## Calculated density of states near the Fermi level and defect formation energy for point defects in crystals that contain ruthenium

The table lists density of states near the Fermi level and defect formation energy for 12 point defects in crystals that contain ruthenium. All values were calculated with PBEsol in Quantum ESPRESSO 7.5.

| crystal | crystal structure | defect | DOS within 0.4 eV of the Fermi level (states/eV per atom) | defect formation energy (eV) |
|---|---|---|---|---|
| ScRuP | P-62m | Sc-on-Ru antisite, cell of 27 atoms | 0.415 | 0.65 |
| Hf3Ru3BiAs2 | P3 | As vacancy (next to 6 Hf and 3 Ru), cell of 26 atoms | 0.478 | 2.94 |
| PtRu | P4/mmm | Pt vacancy, cell of 31 atoms | 1.320 | 2.29 |
| MnRu3 | P6_3/mmc | Mn vacancy, cell of 23 atoms | 0.995 | 2.87 |
| AlRu | CsCl type | Ru-on-Al antisite, cell of 32 atoms | 0.814 | 3.63 |
| Ni3RuSi8 | Pm-3m | Si vacancy, cell of 23 atoms | 0.343 | 2.02 |
| Ir3RuO8 | Immm | Ru-on-Ir antisite (site 2 of 2), cell of 24 atoms | 0.483 | -0.75 |
| ZnRu2Ge | P4/mmm | Zn vacancy, cell of 31 atoms | 0.972 | 2.59 |
| Al2NiRu | P4/mmm | Ni vacancy, −3% biaxial strain in the (001) plane, cell of 31 atoms | 0.408 | 1.29 |
| TiNbRu2O8 | Cmm2 | Nb-on-Ru antisite (site 1 of 2), cell of 24 atoms | 0.300 | -5.08 |
| Ru | fcc | Ru interstitial, cell of 28 atoms | 0.947 | 7.92 |
| Al2CuRu | Cmmm | Ru-on-Cu antisite (next to 8 Al, 3 Cu and 3 Ru), cell of 32 atoms | 0.303 | -0.77 |

There is a tendency here. A higher density of states near the Fermi level mostly means a higher defect formation energy. The tendency does not hold for the Pt vacancy in PtRu and the Ru-on-Al antisite in AlRu. The density of states near the Fermi level is 1.320 states/eV per atom for the Pt vacancy in PtRu and 0.814 states/eV per atom for the Ru-on-Al antisite in AlRu. The defect formation energy is 2.29 eV for the Pt vacancy in PtRu and 3.63 eV for the Ru-on-Al antisite in AlRu, so lower for the Pt vacancy in PtRu. The highest defect formation energy in the table belongs to the Ru interstitial in Ru. The lowest belongs to the Nb-on-Ru antisite in TiNbRu2O8.

Two conventions apply. The defects are neutral, and atoms are exchanged with the pure elements.